Table of density of states near the Fermi level and Fermi velocity for crystals that contain iron

Below are 13 crystals that contain iron. The density of states near the Fermi level and Fermi velocity in the table come from revTPSS calculations run in VASP 6.6.1. Before these calculations, the structures had been relaxed with PBEsol. The mean atomic mass is not a calculated result. It follows directly from the chemical formula.

| crystal | DOS within 0.2 eV of the Fermi level (states/eV per atom) | mean Fermi velocity (×10⁵ m/s) | mean atomic mass (u) |
|---|---|---|---|
| MnFe (Cmme) | 1.30 | 2.4 | 55 |
| FeNiPd2 (P2/m) | 0.91 | 3.2 | 82 |
| FeNi3 (R-3m) | 1.08 | 3.0 | 58 |
| MnFeNiPt (P4mm) | 0.64 | 4.1 | 91 |
| Fe2GeP (P-6m2) | 0.87 | 2.3 | 54 |
| FeCo (Cmme) | 0.91 | 3.2 | 57 |
| FeCo3 (R-3m) | 0.90 | 3.5 | 58 |
| FePt (P4/mmm) | 0.62 | 5.3 | 125 |
| FeCoPt (Imm2) | 1.04 | 2.9 | 103 |
| FePd (R-3m) | 0.83 | 4.0 | 81 |
| FeNi (P4/nmm) | 0.85 | 3.3 | 57 |
| FeCoPt2 (P4/mmm) | 0.53 | 4.8 | 126 |
| FeCo3 (Cmmm) | 0.88 | 3.4 | 58 |

The Fermi velocity and the density of states near the Fermi level tend to move in opposite directions in this table. FeNiPd2 and Fe2GeP go against this: the Fermi velocity of FeNiPd2 is higher (3.2 ×10⁵ m/s against 2.3 ×10⁵ m/s), yet its density of states near the Fermi level is higher (0.91 states/eV per atom against 0.87 states/eV per atom). Split the table into the 4 crystals that contain platinum and the others: the mean density of states near the Fermi level is 0.71 states/eV per atom for the first group and 0.95 states/eV per atom for the second. Of all entries, MnFe has the highest density of states near the Fermi level (1.30 states/eV per atom), while the density of states near the Fermi level of FeCoPt2 is lowest (0.53 states/eV per atom).